The table below lists the mean nearest-neighbour distance and surface energy of 9 films with (10-10) faces that contain nitrogen, all calculated with PET-OMAD-S in UPET 0.3.1.

```
crystal              crystal structure    film  mean nearest-neighbour distance (Å)  surface energy (J/m²)
Zr3HfNb2C3N3(10-10)               P31m  14.3 Å                                 2.17                    3.0
NbN(10-10)                   NiAs type  10.3 Å                                 2.16                    1.9
ZrTa2N3(10-10)                   P-62m  18.3 Å                                 2.10                    2.9
TaN(10-10)                       P-62m  12.1 Å                                 2.07                    2.5
TaNb3V2N6(10-10)                 P-62m   8.7 Å                                 2.05                    2.8
Ti2CN(10-10)                      R-3m   4.4 Å                                 1.96                    4.1
HfTi2N3(10-10)                   P-3m1   5.4 Å                                 1.95                    3.0
AlN(10-10)                    wurtzite   8.1 Å                                 1.83                    2.2
BN(10-10)                     wurtzite   8.9 Å                                 1.50                    2.3
```

We see no clear connection between mean nearest-neighbour distance and surface energy across these crystals. With a mean nearest-neighbour distance of 2.17 Å for Zr3HfNb2C3N3(10-10) and 2.16 Å for NbN(10-10), the two are almost equal in mean nearest-neighbour distance. Their surface energy values, 3.0 J/m² and 1.9 J/m², are not.